# Lithium interstitials compared by maximum gap near the Fermi level, defect formation energy and maximum shift of a host atom

PBE calculations in VASP gave the maximum gap near the Fermi level, defect formation energy and maximum shift of a host atom listed here for 7 lithium interstitials.

| crystal | crystal structure | defect | max. gap near the Fermi level (eV) | defect formation energy (eV) | max. shift of a host atom (Å) |
|---|---|---|---|---|---|
| Si3N4 | P6_3/m | Li interstitial, cell of 29 atoms | 4.3 | 2.219 | 0.1 |
| SnO2 | P4_2/mnm | Li interstitial, cell of 25 atoms | 0.7 | -1.119 | 0.1 |
| CdS | I-4m2 | Li interstitial, −0.5% biaxial strain in the (001) plane, cell of 33 atoms | 1.0 | -0.483 | 0.1 |
| HfGeO4 | Cmmm | Li interstitial, cell of 25 atoms | 1.7 | -0.525 | 0.2 |
| ZrHfO4 | Pc | Li interstitial, cell of 25 atoms | 3.7 | 1.111 | 0.2 |
| MgO | rock salt | Li interstitial, cell of 55 atoms | 4.5 | 4.944 | 0.2 |
| LaCrO3 | R-3c | Li interstitial, cell of 31 atoms | 1.3 | 2.509 | 0.5 |

Of all entries, the Li interstitial in MgO has the largest maximum gap near the Fermi level, at 4.5 eV, while the Li interstitial in SnO2 has the smallest, at 0.7 eV. The maximum gap near the Fermi level mostly rises with the defect formation energy: a higher defect formation energy tends to come with a larger maximum gap near the Fermi level. Compare the Li interstitial in LaCrO3 and the Li interstitial in ZrHfO4: the defect formation energy is 2.509 eV against 1.111 eV, so higher for the Li interstitial in LaCrO3, but the maximum gap near the Fermi level of the Li interstitial in LaCrO3, 1.3 eV, is smaller than the 3.7 eV of the Li interstitial in ZrHfO4.

Defect energies are for neutral defects, with atoms exchanged with the pure elements.